# A comparison of refractive index at 589 nm and extinction coefficient at 193 nm among crystals of space group C2

The table below lists the refractive index at 589 nm and extinction coefficient at 193 nm of 7 crystals of space group C2, calculated with PBEsol in GPAW 26.7.0. The mean atomic mass column needs no calculation, since it is fixed by the formula of each crystal.

```
crystal       refractive index at 589 nm  mean atomic mass (u)  extinction coefficient at 193 nm
Mo3Si4Ge2                          4.640                 60.61                             3.523
W2Mo4Si3                           4.491                 92.86                             2.435
Mo3SiGe5                           4.968                 75.45                             3.617
Cu3Au2Sn                           1.939                117.21                             1.898
Ag2HgSnSe2S2                       2.800                 94.64                             1.823
CaAgAuSiS4                         3.233                 62.66                             1.853
Sc2In2P3F3                         3.457                 46.95                             1.537
```

Mo3SiGe5 has the highest refractive index at 589 nm in the set, at 4.968, while the lowest refractive index at 589 nm belongs to Cu3Au2Sn, at 1.939. There is a general trend for the refractive index at 589 nm and the extinction coefficient at 193 nm to rise together, although it does not hold for every crystal. Sc2In2P3F3 goes against the trend when set beside Cu3Au2Sn. Its refractive index at 589 nm is higher, 3.457 against 1.939, while its extinction coefficient at 193 nm is lower, 1.537 against 1.898. For the other crystals the mean refractive index at 589 nm is 2.857, whereas the 3 crystals that contain molybdenum average 4.700.